Crystals of three elements: calculated mean nearest-neighbour distance and minimum direct gap

Below are the calculated mean nearest-neighbour distance and minimum direct gap of 7 crystals of three elements. All values come from r2SCAN calculations in VASP 6.6.1.

| crystal | mean nearest-neighbour distance (Å) | minimum direct gap (eV) |
|---|---|---|
| BaCeO3 (cubic perovskite) | 2.405 | 2.636 |
| BiOF (P4/nmm) | 2.435 | 3.723 |
| CaZnF4 (I4_1/a) | 2.000 | 6.016 |
| Y3ScO6 (P3m1) | 2.219 | 4.619 |
| Sc2ZnO4 (R3m) | 2.019 | 3.541 |
| InTlS2 (I4/mcm) | 2.711 | 1.243 |
| TiPdSn (half-Heusler) | 2.674 | 1.294 |

The mean nearest-neighbour distance and the minimum direct gap tend to run in opposite directions: a larger mean nearest-neighbour distance usually comes with a smaller minimum direct gap. The tendency fails for BiOF and BaCeO3. Although BiOF has the larger mean nearest-neighbour distance, 2.435 Å against 2.405 Å, its minimum direct gap of 3.723 eV is larger than the 2.636 eV of BaCeO3. The largest mean nearest-neighbour distance belongs to InTlS2 (2.711 Å). The smallest belongs to CaZnF4 (2.000 Å). Although the mean nearest-neighbour distance of CaZnF4 (2.000 Å) is close to that of Sc2ZnO4 (2.019 Å), their minimum direct gap differs clearly: 6.016 eV against 3.541 eV.